The table lists lattice parameter a and density for 10 crystals with the rock-salt structure. All values were calculated with LDA in VASP.

| crystal | a (Å) | density (g/cm³) |
|---|---|---|
| SrMg | 6.80 | 2.37 |
| CsH | 6.11 | 3.89 |
| LaP | 5.94 | 5.39 |
| YN | 4.82 | 6.10 |
| YTe | 6.03 | 6.55 |
| NbCu | 5.02 | 8.23 |
| GaTl | 5.74 | 9.62 |
| HfB | 4.76 | 11.68 |
| TaBi | 5.71 | 13.94 |
| TaC | 4.42 | 14.82 |

SrMg has the largest lattice parameter a in the table, at 6.80 Å. TaC has the smallest, at 4.42 Å. Where the lattice parameter a is larger, the density is mostly lower. GaTl and YN go against this tendency. GaTl has the larger lattice parameter a of the two (5.74 Å against 4.82 Å). Yet its density is higher: 9.62 g/cm³ against 6.10 g/cm³. With 4.82 Å and 4.76 Å, the lattice parameters a of YN and HfB nearly match. Their densities, 6.10 g/cm³ and 11.68 g/cm³, do not.